Calculated band gap, surface energy and electron affinity of films that contain boron

Using VASP 6.6.1 with r2SCAN, the band gap, surface energy and electron affinity were calculated for each of 13 films that contain boron, and the table records the results.

```
crystal           crystal structure    film  band gap (eV)  surface energy (J/m²)  electron affinity (eV)
Zn2AgBO4(100)                 I-42m   9.5 Å           1.07                  1.511                   5.490
B3Sb2As(100)                   Imm2   7.2 Å           0.55                  1.288                   4.578
AlB3P2N2(010)                    Cm   6.1 Å           1.21                  0.638                   3.772
Ga2BSbAs2(11-20)               P3m1   7.8 Å           0.92                  0.729                   4.169
Al2B3As5(100)                    C2   8.2 Å           0.88                  1.528                   3.904
GaB2N3(100)                    Imm2   6.8 Å           2.44                  1.690                   3.496
LiBO2(010)                   P2_1/c   4.4 Å           6.09                  1.088                   1.688
NaBF4(001)                     Cmcm  13.8 Å           8.91                  0.192                   0.864
Mg3BN3(110)                  P4/mmm   4.4 Å           1.36                  0.845                   2.929
GaBP2(11-20)                    R3m   3.5 Å           1.82                  0.551                   4.051
AlBN2(010)                   Pmc2_1  15.1 Å           2.52                  3.067                   2.879
B6P(0001)                      R-3m   7.9 Å           1.47                  3.011                   4.223
B4PN3(010)                       Cm   4.1 Å           0.46                  1.543                   5.572
```

As a rule, though not without exceptions, the crystals with the larger band gap were those with the smaller electron affinity. One exception was B6P(0001). Its band gap of 1.47 eV was larger than the 0.88 eV of Al2B3As5(100), but its electron affinity of 4.223 eV was larger than the 3.904 eV of Al2B3As5(100). The electron affinity was largest for B4PN3(010) and smallest for NaBF4(001), with values of 5.572 eV and 0.864 eV.